# Table of maximum atomic spin moments for crystals that contain manganese

Calculations with AM05 in Quantum ESPRESSO were carried out for 7 crystals that contain manganese, and the resulting maximum atomic spin moments are tabulated below. Relaxation of the crystal structures had been carried out with r2SCAN in advance. The mean atomic mass is not a calculated result but follows from the formula.

| crystal | max. spin moment of an atom (μB) | mean atomic mass (u) |
|---|---|---|
| MnNi6Sn (P4/mmm) | 3.05 | 65.73 |
| Mn4AlInB4 (Cmmm) | 0.91 | 40.48 |
| MnFeAs (P-62m) | 2.97 | 61.90 |
| MnFeBi (P-62m) | 3.57 | 106.59 |
| MnFeP (P-62m) | 2.73 | 47.25 |
| MnFeSb (P-62m) | 3.24 | 77.51 |
| MnCdSe2 (Cm) | 4.13 | 81.32 |

The mean atomic mass mostly increases along with the maximum atomic spin moment. An exception is MnCdSe2: its maximum atomic spin moment is larger than that of MnFeBi (4.13 μB against 3.57 μB), yet its mean atomic mass is lower (81.32 u against 106.59 u).